**Calculated mean nearest-neighbour distance, shear modulus and Debye temperature of crystals that contain silver**

Below are mean nearest-neighbour distance, shear modulus and Debye temperature of 14 crystals that contain silver, all computed with PET-OMat-S using UPET.

\begin{tabular}{lrrrr}
\hline
crystal & structure & mean nearest-neighbour distance (Å) & shear modulus (GPa) & elastic Debye temperature (K) \\
\hline
K2AgBi & Cmcm & 3.2435 & 8.53 & 137.9 \\
Ti2CuAg & P4mm & 2.6968 & 49.30 & 351.7 \\
CoCu2Ag & P2/m & 2.6291 & 47.25 & 319.6 \\
Ta4Co7Ag & C2/m & 2.4954 & 98.38 & 386.5 \\
CoAgAs4 & P2\_1/c & 2.3898 & 42.69 & 309.7 \\
NiCuAg & P3m1 & 2.5557 & 48.94 & 319.6 \\
HfTiAg & I4mm & 2.8938 & 43.95 & 265.5 \\
Ti2Al2Cu3Ag & Pm & 2.5461 & 40.68 & 346.2 \\
CoNi3Cu8Ag4 & P3m1 & 2.5536 & 47.41 & 320.3 \\
CoCuAg & Imm2 & 2.5871 & 37.69 & 281.8 \\
LiAg2 & CdI2 type & 2.7661 & 18.76 & 209.2 \\
AlCuAg & P3m1 & 2.6193 & 31.53 & 282.7 \\
Zr2Ti2CuAg & P4mm & 2.8128 & 34.15 & 284.9 \\
CuAg3Au2Sn2 & Amm2 & 2.8683 & 11.31 & 127.7 \\
\hline
\end{tabular}

A higher shear modulus mostly goes with a higher Debye temperature. One case against the tendency is HfTiAg versus Zr2Ti2CuAg: shear modulus 43.95 GPa against 34.15 GPa, but Debye temperature 265.5 K against 284.9 K, so the Debye temperature of HfTiAg is lower.

CoCu2Ag is another exception: its shear modulus is higher than that of Ti2Al2Cu3Ag (47.25 GPa against 40.68 GPa), yet its Debye temperature is lower (319.6 K against 346.2 K). Values of Debye temperature run from 127.7 K (CuAg3Au2Sn2) up to 386.5 K (Ta4Co7Ag).

Calculations of this kind do not show whether all of these crystals can be made, and some exist only on paper.